## Band gaps for crystals of space group Pm

The band gaps given here for 20 crystals of space group Pm come from GLLB-SC calculations in GPAW. The structures used here are those relaxed with PBE. The mean atomic mass is not calculated but follows from the formula.

| crystal | band gap (eV) | mean atomic mass (u) |
|---|---|---|
| Cd3HgTe4 | 0.6 | 131.03 |
| Cd3HgSe2S2 | 1.0 | 94.99 |
| Zn2Pb4Te5Se | 1.3 | 139.71 |
| Cd3PbSe2S2 | 1.6 | 95.81 |
| MgZnCd2Te3Se | 1.8 | 97.03 |
| Al2Ga3In3N8 | 1.9 | 44.98 |
| AlGa2InP4 | 1.9 | 50.64 |
| Pb4TeSe2S | 2.0 | 143.30 |
| HfSiGeSn3N8 | 2.3 | 53.39 |
| YGa3N4 | 2.3 | 44.26 |
| SiGe3Sn2N8 | 2.5 | 42.53 |
| HfSi2Ge2SnN8 | 3.2 | 43.62 |
| HfSi3GeSnN8 | 3.7 | 40.44 |
| SiGe5N8 | 3.8 | 35.95 |
| ZrSi2N4 | 4.0 | 29.06 |
| Hf2Si3GeN8 | 4.1 | 44.71 |
| HfSi2N4 | 4.4 | 41.53 |
| KNaTe2H2 | 4.5 | 53.22 |
| HfSi5N8 | 5.0 | 30.78 |
| Al7BN8 | 6.1 | 19.48 |

Where the mean atomic mass is higher, the band gap is mostly smaller. Against this, KNaTe2H2 has a higher mean atomic mass than SiGe3Sn2N8 (53.22 u against 42.53 u) but a larger band gap (4.5 eV against 2.5 eV). Likewise, the mean atomic mass of Pb4TeSe2S is higher than that of Cd3HgSe2S2 (143.30 u against 94.99 u), while its band gap is larger (2.0 eV against 1.0 eV). The largest band gap belongs to Al7BN8 (6.1 eV), the smallest band gap to Cd3HgTe4 (0.6 eV). Averaged over the 4 crystals that contain cadmium, the band gap is 1.2 eV. Over the others it is 3.3 eV.